**Calculated minimum direct gap and ionisation energy of films that contain calcium**

Listed below are the minimum direct gap and ionisation energy of 17 films that contain calcium, as calculated using HSE06@PBE and the GPAW code. The crystal structures had previously been relaxed with PBEsol.

<table>
<tr><th>crystal</th><th>crystal structure</th><th>film</th><th>minimum direct gap (eV)</th><th>ionisation energy (eV)</th></tr>
<tr><td>SrCa2F6(10-10)</td><td>P-3m1</td><td>6.8 Å</td><td>8.122</td><td>9.37</td></tr>
<tr><td>CaSO4(110)</td><td>F-43m</td><td>6.0 Å</td><td>6.878</td><td>8.80</td></tr>
<tr><td>CaCl2(311)</td><td>fluorite</td><td>10.0 Å</td><td>6.646</td><td>8.97</td></tr>
<tr><td>CaHfO2F2(11-20)</td><td>R3m</td><td>5.5 Å</td><td>6.185</td><td>8.42</td></tr>
<tr><td>CaSeO4(001)</td><td>I4_1/a</td><td>11.6 Å</td><td>5.504</td><td>8.97</td></tr>
<tr><td>BaCaH2Cl2(100)</td><td>–</td><td>9 Å, Ca at the surface</td><td>5.272</td><td>6.69</td></tr>
<tr><td>CaMgO4(001)</td><td>P2_1/c</td><td>5.2 Å</td><td>5.072</td><td>6.03</td></tr>
<tr><td>CaO(001)</td><td>rock salt</td><td>7.2 Å</td><td>4.249</td><td>5.31</td></tr>
<tr><td>CaMgO2(10-10)</td><td>R-3m</td><td>5.5 Å</td><td>3.768</td><td>5.77</td></tr>
<tr><td>SrCa3O4(010)</td><td>C2/m</td><td>3.4 Å</td><td>3.576</td><td>4.83</td></tr>
<tr><td>Ca3Mo3S4O8(001)</td><td>–</td><td>8 Å, S at the surface</td><td>2.903</td><td>7.11</td></tr>
<tr><td>CaPbS2(11-20)</td><td>R-3m</td><td>8.1 Å</td><td>2.551</td><td>4.84</td></tr>
<tr><td>CaMg2Sb2(0001)</td><td>P-3m1</td><td>14.9 Å</td><td>2.348</td><td>4.20</td></tr>
<tr><td>Ca2SbBr(11-20)</td><td>P-6m2</td><td>10.6 Å</td><td>2.109</td><td>4.79</td></tr>
<tr><td>Ca2BrN(11-20)</td><td>R-3m</td><td>5.5 Å</td><td>1.573</td><td>3.54</td></tr>
<tr><td>CaMg2Bi2(11-20)</td><td>P-3m1</td><td>9.5 Å</td><td>1.101</td><td>4.30</td></tr>
<tr><td>Ca4SbPO(100)</td><td>I4mm</td><td>9.1 Å</td><td>0.713</td><td>2.87</td></tr>
</table>

The data suggest that the minimum direct gap is generally larger in crystals whose ionisation energy is higher. Not all crystals follow this pattern. The ionisation energy is higher for Ca3Mo3S4O8(001) (7.11 eV) than for CaO(001) (5.31 eV), whereas the minimum direct gap of Ca3Mo3S4O8(001) (2.903 eV) is smaller than that of CaO(001) (4.249 eV).

The largest minimum direct gap in the table is that of SrCa2F6(10-10), at 8.122 eV, whereas Ca4SbPO(100), at 0.713 eV, has the smallest. Separating the 3 crystals that contain antimony from the others gives mean values of the minimum direct gap of 1.723 eV and 4.529 eV, respectively.